## Computed maximum atomic spin moment and gap between filled and empty levels for point defects in crystals that contain nitrogen

We consider 6 point defects in crystals that contain nitrogen. Their maximum atomic spin moment and gap between filled and empty levels were calculated at the RPBE level with VASP and are listed in the table. All structures used here were relaxed beforehand with PBEsol.

| crystal | crystal structure | defect | max. spin moment of an atom (μB) | gap between filled and empty levels (eV) |
|---|---|---|---|---|
| Si2GeN4 | P2_1/m | V-doped, cell of 28 atoms | 0.9 | 0.35 |
| Zr3Si3N8 | R3 | F interstitial, cell of 29 atoms | 0.4 | 0.80 |
| AlB3N4 | Amm2 | N vacancy (next to 4 B), cell of 47 atoms | 0.2 | 0.19 |
| Al3NO3 | R-3m | N interstitial, cell of 29 atoms | 0.5 | 1.14 |
| YScAl4N6 | Cm | Al vacancy (site 2 of 2), cell of 35 atoms | 0.5 | 0.31 |
| Ge3N4 | I-43d | Ge vacancy, cell of 27 atoms | 0.5 | 0.14 |

Among these crystals, the N interstitial in Al3NO3 has the largest gap between filled and empty levels, 1.14 eV, and the Ge vacancy in Ge3N4 the smallest, 0.14 eV. The maximum atomic spin moment does not follow the gap between filled and empty levels in any evident way here.